This table collects our r2SCAN results for the band gap, density and volume per atom of 9 crystals of space group R-3m that contain selenium. We run all calculations in VASP.

```
crystal      band gap (eV)  density (g/cm³)  volume per atom (Å³)
K2CdSe2O6            4.428              4.1                  16.2
Na2CdSe2O6           4.335              4.3                  14.6
Rb2CdSe2O6           4.406              4.7                  17.2
Cs2CdSe2O6           4.312              5.1                  18.8
Sn5Se3S2             0.000              5.7                  26.0
BeSnSe2              0.000              5.7                  20.7
YTlSe2               1.579              6.4                  29.1
Zr3Hf2Se10           0.000              7.1                  22.3
CdPb3Te2Se2          0.776              7.8                  30.4
```

The density is highest for CdPb3Te2Se2, at 7.8 g/cm³, and lowest for K2CdSe2O6, at 4.1 g/cm³. We see density and volume per atom move together in most rows: a crystal with a higher density usually has a larger volume per atom. Na2CdSe2O6 and K2CdSe2O6 go against this tendency. The density of Na2CdSe2O6 is higher (4.3 g/cm³ against 4.1 g/cm³), yet its volume per atom is smaller (14.6 Å³ against 16.2 Å³). The density in g/cm³ is 1.6605 times the mean atomic mass in u divided by the volume per atom in Å³.